11 crystals of three elements listed. Their volume per atom, bulk modulus and elastic constant C44 were calculated with SevenNet-0+D3(BJ), run in SevenNet 0.13.0.

| crystal | volume per atom (Å³) | bulk modulus (GPa) | C44 (GPa) |
|---|---|---|---|
| Sc2Br3F3 (R3) | 22.93 | 23.35 | 4 |
| YScN2 (P4/mmm) | 13.00 | 196.38 | 99 |
| Sc4Zr3O12 (R-3) | 12.18 | 170.86 | 100 |
| LiBS2 (I-42d) | 14.59 | 64.15 | 33 |
| NaLi7F8 (Fm-3m) | 8.61 | 60.65 | 43 |
| TiSiO4 (I4_1md) | 9.13 | 270.53 | 144 |
| ZrHfO4 (I-4m2) | 14.39 | 177.27 | 24 |
| CsNaF2 (R-3m) | 19.28 | 31.18 | 19 |
| BaLiH3 (cubic perovskite) | 12.30 | 44.14 | 34 |
| In2BiSb (P-4m2) | 36.72 | 38.90 | 13 |
| BaLiF3 (cubic perovskite) | 12.99 | 67.53 | 38 |

TiSiO4 has the highest elastic constant C44 in the table, 144 GPa. Sc2Br3F3 has the lowest, 4 GPa. Elastic constant C44 and volume per atom tend to move in opposite directions here. There are exceptions. YScN2 and BaLiH3 go against this. Elastic constant C44: 99 GPa for YScN2, 34 GPa for BaLiH3. Volume per atom: 13.00 Å³ for YScN2, 12.30 Å³ for BaLiH3. So YScN2 has the higher elastic constant C44 but the larger volume per atom. 3 crystals contain oxygen. Their mean elastic constant C44 is 89 GPa. The others average 35 GPa.